Single layers that contain sulfur: band gap and mean nearest-neighbour distance

We report the band gap and mean nearest-neighbour distance of 10 single layers that contain sulfur, calculated at the r2SCAN+D4 level with VASP 6.6.1.

```
crystal   band gap (eV)  mean nearest-neighbour distance (Å)
GaInS2              2.4                                2.430
InS                 2.3                                2.522
SiS2                1.8                                2.302
Bi2S3               1.4                                2.774
Sb2AsPS8            1.2                                2.156
BiSbS3              1.1                                2.732
Sb2S3               0.9                                2.702
GaTlSeS             0.7                                2.521
ZnIn2S4             0.0                                2.411
NaGaSeS             0.0                                2.595
```

Across the set, mean nearest-neighbour distance spans 2.156 Å (Sb2AsPS8) to 2.774 Å (Bi2S3). No clear relation between mean nearest-neighbour distance and band gap is apparent in this table. Nearly the same mean nearest-neighbour distance (2.522 Å, 2.521 Å) does not imply similar band gap, as InS (2.3 eV) and GaTlSeS (0.7 eV) show.